# Values of formation energy, volume per atom and density for crystals of space group P3m1

Calculated formation energy, volume per atom and density are given here for 12 crystals of space group P3m1. The method is MACE-MPA-0+D3(BJ), and the program is MACE. Mean atomic masses come from the chemical formula alone.

| crystal | mean atomic mass (u) | formation energy (eV/atom) | volume per atom (Å³) | density (g/cm³) |
|---|---|---|---|---|
| MgHgO2 | 64.22 | -1.5396 | 14.61 | 7.301 |
| MgHg2PbS4 | 95.12 | -0.5481 | 27.05 | 5.839 |
| In8Te3Se3S2 | 100.15 | -0.4175 | 31.35 | 5.305 |
| SiGe7 | 67.06 | 0.0103 | 22.46 | 4.957 |
| Ga8Te2Se3S3 | 71.63 | -0.5442 | 24.95 | 4.767 |
| AlInAs2 | 72.91 | -0.2750 | 25.52 | 4.744 |
| Al4In4Te2Se3S3 | 72.22 | -0.5114 | 27.58 | 4.348 |
| ZrSnS4 | 56.36 | -1.0941 | 22.12 | 4.232 |
| YAl2N3 | 30.82 | -1.2901 | 12.87 | 3.976 |
| Al2SbP | 51.67 | -0.2574 | 24.15 | 3.554 |
| Al2GaAsP2 | 43.43 | -0.4683 | 20.98 | 3.437 |
| Ti3SnO8 | 32.53 | -2.6376 | 25.92 | 2.084 |

Where the mean atomic mass is higher, the volume per atom is usually larger too. Compare MgHgO2 with Ti3SnO8. The mean atomic mass of MgHgO2 is higher: 64.22 u against 32.53 u. The volume per atom of MgHgO2 is smaller: 14.61 Å³ against 25.92 Å³. The volume per atom ranges from 12.87 Å³ for YAl2N3 to 31.35 Å³ for In8Te3Se3S2. The 3 crystals that contain indium have a mean volume per atom of 28.15 Å³. For the others the mean is 21.68 Å³.

Some crystals in this set exist only on paper. Calculations of this kind cannot tell which ones can be made.